**Table of Debye temperature, volume per atom, Poisson's ratio and Young's modulus for crystals that contain magnesium**

Values of Debye temperature, volume per atom, Poisson's ratio and Young's modulus are given for 9 crystals that contain magnesium. They were obtained from rigid-ion Morse calculations run in LAMMPS.

| crystal | structure | elastic Debye temperature (K) | volume per atom (Å³) | Poisson's ratio | Young's modulus (GPa) |
|---|---|---|---|---|---|
| MgCo7O8 | P3m1 | 382.18 | 11.988 | 0.370 | 91 |
| Mg2Zn3O5 | I-4m2 | 406.62 | 11.838 | 0.385 | 96 |
| Mg3SiO5 | P4/nmm | 719.06 | 10.705 | 0.291 | 183 |
| MgZnSiO4 | Cm | 421.96 | 11.241 | 0.382 | 84 |
| Ca3MgO4 | P4/mmm | 644.61 | 12.791 | 0.265 | 177 |
| MgZn6O7 | Imm2 | 388.21 | 11.720 | 0.384 | 102 |
| MgZn3Ge4O12 | C2 | 348.38 | 12.914 | 0.233 | 68 |
| Mg3ZnO4 | P4/mmm | 753.99 | 9.410 | 0.251 | 259 |
| MgZnGeO4 | Cm | 355.85 | 11.972 | 0.386 | 73 |

The volume per atom ranges from 9.410 Å³ for Mg3ZnO4 to 12.914 Å³ for MgZn3Ge4O12. The table shows a broad inverse relation between volume per atom and Debye temperature: a larger volume per atom usually accompanies a lower Debye temperature.

A deviation: Ca3MgO4 has volume per atom 12.791 Å³ and Debye temperature 644.61 K, while MgZn6O7 has volume per atom 11.720 Å³ and Debye temperature 388.21 K. Although the volume per atom of Ca3MgO4 is larger, its Debye temperature is higher. Although Ca3MgO4 and MgZn3Ge4O12 nearly agree in volume per atom, at 12.791 Å³ and 12.914 Å³, their values of Debye temperature are distinct: 644.61 K and 348.38 K.